Crystals that contain strontium and their calculated density, mean nearest-neighbour distance and band gap

We computed the density, mean nearest-neighbour distance and band gap of 6 crystals that contain strontium with r2SCAN+rVV10 in the unnamed code. The values are listed below. No calculation is needed for the mean atomic mass, which follows from the formula.

```
crystal    structure  mean atomic mass (u)  density (g/cm³)  mean nearest-neighbour distance (Å)  band gap (eV)
SrCaF4        P4/nmm                 33.95             3.86                                 2.41           7.60
SrCaF4        P4/mmm                 33.95             3.86                                 2.40           7.52
SrF2        fluorite                 41.87             4.36                                 2.50           7.52
SrZrAl2O6        R32                 32.88             5.39                                 1.95           3.99
SrTiO3        I4/mcm                 36.70             5.15                                 2.09           2.33
SrMnBi2       I4/mmm                140.13             7.80                                 3.10           0.00
```

In most cases, a larger band gap goes together with a lower density. The trend does not hold for SrZrAl2O6 and SrTiO3. Although SrZrAl2O6 has the larger band gap of the two (3.99 eV against 2.33 eV), its density is higher than that of SrTiO3 (5.39 g/cm³ against 5.15 g/cm³).